This table lists the densities of 12 crystals that contain sulfur. The values were calculated with revPBE in VASP. The mean atomic mass follows from the formula alone. No calculation was needed for it.

| crystal | structure | density (g/cm³) | mean atomic mass (u) |
|---|---|---|---|
| BeS | zinc blende | 2.31 | 20.54 |
| Li2FeS2 | P-3m1 | 2.83 | 26.77 |
| MgS | zinc blende | 1.98 | 28.18 |
| MgS | wurtzite | 1.98 | 28.18 |
| ScS | rock salt | 3.52 | 38.51 |
| MnS | rock salt | 4.11 | 43.50 |
| ZnS | zinc blende | 3.90 | 48.72 |
| ZnS | P6_3mc | 3.90 | 48.72 |
| CdS | wurtzite | 4.45 | 72.23 |
| BaS | rock salt | 4.07 | 84.70 |
| HgS | zinc blende | 6.94 | 116.33 |
| PbS | WC type | 7.04 | 119.63 |

When the mean atomic mass is higher, the density is usually higher too. One exception can be seen when MgS (zinc blende) is compared with BeS. MgS (zinc blende) has the higher mean atomic mass, 28.18 u against 20.54 u. But its density is lower, 1.98 g/cm³ against 2.31 g/cm³. MgS (zinc blende) has the heavier atoms of the two. Even so, it is the less dense crystal. Its volume per atom is 23.59 Å³, against 14.78 Å³ for BeS. Since density is mass per volume, this difference in volume explains the result. revPBE usually gives volumes slightly larger than measured. So the densities come out slightly too low.